### Electron affinity and minimum direct gap across films that contain carbon

Below you'll find 7 films that contain carbon with their electron affinity and minimum direct gap. These are calculated values. The method was HSE06@PBE, run in GPAW. The structures were not relaxed with the method used here. That step was done with PBE.

```
crystal        crystal structure                   film  electron affinity (eV)  minimum direct gap (eV)
Li2CO3(001)                 C2/c                  8.7 Å                    0.76                     6.88
CsCSN(100)                     –  8 Å, S at the surface                    1.18                     5.02
SiC(10-10)              wurtzite       13.4 Å, H-capped                    1.90                     3.94
Ga2CS(11-20)                 R3m                  7.0 Å                    3.97                     1.88
Al2TeC(11-20)                R3m                  9.2 Å                    3.69                     1.36
SiSnC2(11-20)                R3m                 10.0 Å                    4.41                     1.32
CaPbB4C4(100)               I422                  8.1 Å                    3.85                     1.14
```

The largest minimum direct gap belongs to Li2CO3(001), with 6.88 eV. The smallest belongs to CaPbB4C4(100), with 1.14 eV. Electron affinity and minimum direct gap mostly move in opposite directions. Where the electron affinity is larger, the minimum direct gap is usually smaller. Against this, Ga2CS(11-20) has a larger electron affinity than Al2TeC(11-20) (3.97 eV against 3.69 eV). Its minimum direct gap, 1.88 eV, is larger than that of Al2TeC(11-20), 1.36 eV.